## Results for crystals of space group P-1 that contain phosphorus: formation energy, lattice parameter c and lattice parameter b

In this table you will find 6 crystals of space group P-1 that contain phosphorus. I computed their formation energy, lattice parameter c and lattice parameter b with PBE, running Quantum ESPRESSO. The column with the mean atomic mass needs no calculation, since the formula already fixes it.

```
crystal      formation energy (eV/atom)   c (Å)  b (Å)  mean atomic mass (u)
MnP4                              −0.40  5.8661   5.84                 35.77
V2CdP4O14                         −2.12  7.9280   7.05                 26.77
Ca8SbAsP2I4                       −1.43  8.8336   8.82                 67.93
RuP4                              −0.48  7.5775   7.20                 44.99
YW6P4Cl4                          −0.31  6.5938   6.57                 97.18
V2ZnP4O14                         −2.10  7.7802   6.94                 24.53
```

The lattice parameter c ranges from 5.8661 Å for MnP4 up to 8.8336 Å for Ca8SbAsP2I4. Broadly, I see lattice parameter c and lattice parameter b rising and falling together here, in the sense that a larger lattice parameter c tends to come with a larger lattice parameter b. Compare V2CdP4O14 and RuP4. The lattice parameter c is 7.9280 Å for V2CdP4O14 and 7.5775 Å for RuP4, the lattice parameter b 7.05 Å and 7.20 Å. Here the crystal with the larger lattice parameter c has the smaller lattice parameter b, contrary to the trend.